# Table of Fermi velocity and density of states near the Fermi level for elemental crystals

For 10 elemental crystals I computed the Fermi velocity and density of states near the Fermi level using r2SCAN as implemented in GPAW 26.7.0. The values are collected below. Before these calculations I relaxed the structures with PBE.

| crystal | structure | mean Fermi velocity (×10⁵ m/s) | DOS within 0.2 eV of the Fermi level (states/eV per atom) |
|---|---|---|---|
| In | bcc | 15.56 | 0.45 |
| Zn | hcp | 14.88 | 0.18 |
| Ag | fcc | 14.52 | 0.26 |
| Tl | hcp | 10.91 | 0.43 |
| W | bcc | 8.48 | 0.39 |
| Re | P6_3/mmc | 5.38 | 0.69 |
| Nb | fcc | 5.20 | 1.37 |
| Co | bcc | 4.94 | 0.95 |
| Fe | bcc | 4.58 | 0.70 |
| Ni | fcc | 3.48 | 1.26 |

There is a tendency for the density of states near the Fermi level to be lower in crystals whose Fermi velocity is higher, but it does not hold for every pair. Compare In with Ag: the first has the higher Fermi velocity (15.56 ×10⁵ m/s against 14.52 ×10⁵ m/s) and still the higher density of states near the Fermi level (0.45 states/eV per atom against 0.26 states/eV per atom).

Another case that does not fit is Nb compared with Fe. The Fermi velocity of Nb is higher (5.20 ×10⁵ m/s for Nb, 4.58 ×10⁵ m/s for Fe), while its density of states near the Fermi level is higher (1.37 states/eV per atom for Nb, 0.70 states/eV per atom for Fe). The density of states near the Fermi level ranges from 0.18 states/eV per atom for Zn to 1.37 states/eV per atom for Nb.